**Calculated bulk modulus, maximum zone-centre phonon frequency without LO shift, longitudinal speed of sound and minimum optical phonon frequency of crystals of space group C2/m**

The table lists the bulk modulus, maximum zone-centre phonon frequency without LO shift, longitudinal speed of sound and minimum optical phonon frequency of 14 crystals of space group C2/m. All values were calculated with PET-OMat-S in UPET 0.3.1.

```json
[
  {"crystal": "Ti5MoC6", "bulk modulus (GPa)": 265, "max. phonon at Γ, no LO shift (cm⁻¹)": 711, "longitudinal speed of sound (km/s)": 9.5, "min. optical phonon at Γ (cm⁻¹)": 177.45},
  {"crystal": "YSc4N5", "bulk modulus (GPa)": 182, "max. phonon at Γ, no LO shift (cm⁻¹)": 601, "longitudinal speed of sound (km/s)": 8.9, "min. optical phonon at Γ (cm⁻¹)": 174.87},
  {"crystal": "Fe6Co", "bulk modulus (GPa)": 143, "max. phonon at Γ, no LO shift (cm⁻¹)": 300, "longitudinal speed of sound (km/s)": 5.6, "min. optical phonon at Γ (cm⁻¹)": 122.40},
  {"crystal": "Fe5Co2", "bulk modulus (GPa)": 154, "max. phonon at Γ, no LO shift (cm⁻¹)": 301, "longitudinal speed of sound (km/s)": 5.7, "min. optical phonon at Γ (cm⁻¹)": 118.09},
  {"crystal": "Hf2Ti5N7", "bulk modulus (GPa)": 255, "max. phonon at Γ, no LO shift (cm⁻¹)": 630, "longitudinal speed of sound (km/s)": 7.4, "min. optical phonon at Γ (cm⁻¹)": 117.94},
  {"crystal": "YIn5N6", "bulk modulus (GPa)": 165, "max. phonon at Γ, no LO shift (cm⁻¹)": 538, "longitudinal speed of sound (km/s)": 6.0, "min. optical phonon at Γ (cm⁻¹)": 104.40},
  {"crystal": "Na2Cu2WO6", "bulk modulus (GPa)": 65, "max. phonon at Γ, no LO shift (cm⁻¹)": 748, "longitudinal speed of sound (km/s)": 4.7, "min. optical phonon at Γ (cm⁻¹)": 97.24},
  {"crystal": "WMo3N4", "bulk modulus (GPa)": 347, "max. phonon at Γ, no LO shift (cm⁻¹)": 568, "longitudinal speed of sound (km/s)": 7.7, "min. optical phonon at Γ (cm⁻¹)": 83.62},
  {"crystal": "Ca2HfPtO6", "bulk modulus (GPa)": 140, "max. phonon at Γ, no LO shift (cm⁻¹)": 700, "longitudinal speed of sound (km/s)": 5.5, "min. optical phonon at Γ (cm⁻¹)": 69.53},
  {"crystal": "In2NiPd", "bulk modulus (GPa)": 102, "max. phonon at Γ, no LO shift (cm⁻¹)": 226, "longitudinal speed of sound (km/s)": 4.3, "min. optical phonon at Γ (cm⁻¹)": 46.72},
  {"crystal": "V2Cu2O7", "bulk modulus (GPa)": 32, "max. phonon at Γ, no LO shift (cm⁻¹)": 881, "longitudinal speed of sound (km/s)": 4.0, "min. optical phonon at Γ (cm⁻¹)": 35.48},
  {"crystal": "Sc3Ga2N5", "bulk modulus (GPa)": 194, "max. phonon at Γ, no LO shift (cm⁻¹)": 602, "longitudinal speed of sound (km/s)": 8.2, "min. optical phonon at Γ (cm⁻¹)": -52.21},
  {"crystal": "Al8Si3C3", "bulk modulus (GPa)": 92, "max. phonon at Γ, no LO shift (cm⁻¹)": 715, "longitudinal speed of sound (km/s)": 7.3, "min. optical phonon at Γ (cm⁻¹)": -86.78},
  {"crystal": "ScAl2In2N5", "bulk modulus (GPa)": 191, "max. phonon at Γ, no LO shift (cm⁻¹)": 687, "longitudinal speed of sound (km/s)": 7.6, "min. optical phonon at Γ (cm⁻¹)": -213.06}
]
```

The bulk modulus and the longitudinal speed of sound tend to rise together. Fe6Co and Al8Si3C3 go against this tendency. The bulk modulus of Fe6Co is higher (143 GPa against 92 GPa), yet its longitudinal speed of sound is lower (5.6 km/s against 7.3 km/s). Ti5MoC6 has the highest longitudinal speed of sound, at 9.5 km/s, and V2Cu2O7 the lowest, at 4.0 km/s.

In the table, imaginary phonon frequencies are given with a negative sign. Any structure with such a frequency is unstable in this form.